The band gap and effective hole mass of 11 crystals that contain aluminium, calculated at the PBE level with CP2K 2026.2, are listed in the table. The crystal structures had been relaxed beforehand with PBEsol.

| crystal | structure | band gap (eV) | hole mass (mₑ) |
|---|---|---|---|
| AlGaIn6N8 | P3m1 | 0.374 | 0.159 |
| Al5Ga2InSb2As6 | Pm | 0.622 | 0.292 |
| AlGa4As5 | R3m | 0.634 | 0.099 |
| Sc5AlN6 | Cm | 0.702 | 0.371 |
| Al2Ga2Se3S3 | Cm | 0.821 | 0.829 |
| ScAlBi2O6 | I4/m | 1.060 | 1.008 |
| AlGa4In2P7 | Imm2 | 1.354 | 0.245 |
| LaLuAl2O6 | Fm-3m | 3.220 | 0.775 |
| AlGaB2N4 | Cm | 4.015 | 0.689 |
| Lu6AlGaO12 | R-3 | 4.102 | 1.996 |
| YAlO3 | R-3c | 5.143 | 0.935 |

As a general tendency, crystals whose band gap is larger also have a larger effective hole mass. This tendency is not followed by AlGaB2N4 and ScAlBi2O6. Although the band gap of AlGaB2N4 is larger (4.015 eV against 1.060 eV), its effective hole mass of 0.689 mₑ is smaller than the 1.008 mₑ of ScAlBi2O6. AlGa4In2P7 and Sc5AlN6 do not follow the tendency either. With 1.354 eV against 0.702 eV, the band gap of AlGa4In2P7 is larger, but its effective hole mass is smaller (0.245 mₑ against 0.371 mₑ). Averaged over the 4 crystals that contain oxygen, the band gap amounts to 3.381 eV. The average over the rest of the table is 1.217 eV.